The table below lists the formation energy and volume per atom of 10 crystals of space group I4/mmm, all of which were calculated with MACE-MPA-0 in MACE.

| crystal | formation energy (eV/atom) | volume per atom (Å³) |
|---|---|---|
| Sr3SeO2 | -2.34 | 23.225 |
| WMo2 | 0.00 | 15.786 |
| BaZrNbPbO6 | -2.72 | 14.638 |
| Ti3Cu4 | -0.13 | 14.022 |
| Ca2GeO4 | -2.60 | 12.130 |
| Nb4N3 | -0.96 | 12.054 |
| Hf2TaC3 | -0.93 | 12.015 |
| Zr2AlN3 | -1.39 | 11.362 |
| FeNi2 | -0.05 | 11.290 |
| TiSi2O6 | -2.16 | 8.187 |

Sorting the crystals by formation energy does not bring their volume per atom into any recognizable order. Within the table, WMo2 has the highest formation energy, at 0.00 eV/atom, while BaZrNbPbO6 has the lowest, at -2.72 eV/atom.